For 9 point defects in crystals that contain niobium, the maximum shift of a host atom and defect formation energy were computed with PBE in CP2K. The table shows them.

| crystal | crystal structure | defect | max. shift of a host atom (Å) | defect formation energy (eV) |
|---|---|---|---|---|
| NbCr2 | cubic Laves | Nb-on-Cr antisite, cell of 24 atoms | 0.084 | 0.606 |
| NbGaC2 | P6_3mc | Nb interstitial, cell of 33 atoms | 0.335 | 1.054 |
| Ti3NbSi4 | Pmmm | Ti vacancy (site 3 of 3), −1.2% biaxial strain in the (001) plane, cell of 31 atoms | 0.165 | 1.516 |
| NbS2 | – | S vacancy, sheet, cell of 35 atoms | 0.598 | 1.630 |
| NbRe3Te4S4 | R3m | Te vacancy (next to 3 Re), cell of 23 atoms | 0.078 | 2.588 |
| NbWS4 | – | S vacancy (next to 2 Nb and 1 W), sheet, cell of 35 atoms | 0.339 | 2.692 |
| NbW2CN2 | P3m1 | W vacancy (next to 3 C and 3 N), cell of 23 atoms | 0.095 | 2.701 |
| TiNb2Al9 | C2/m | Al vacancy (site 2 of 5), cell of 35 atoms | 0.164 | 2.724 |
| TaNbO5 | Amm2 | O vacancy (next to 1 Nb and 1 Ta), +2.4% biaxial strain in the (001) plane, cell of 27 atoms | 0.517 | 5.483 |

Sorting by defect formation energy does not sort the maximum shift of a host atom in any recognizable way. For the S vacancy in NbWS4 and the W vacancy in NbW2CN2, the defect formation energy hardly differs (2.692 eV, 2.701 eV), while the maximum shift of a host atom does (0.339 Å, 0.095 Å). Of the crystals in the table, the S vacancy in NbS2 has the largest maximum shift of a host atom, 0.598 Å, and the Te vacancy in NbRe3Te4S4 the smallest maximum shift of a host atom, 0.078 Å.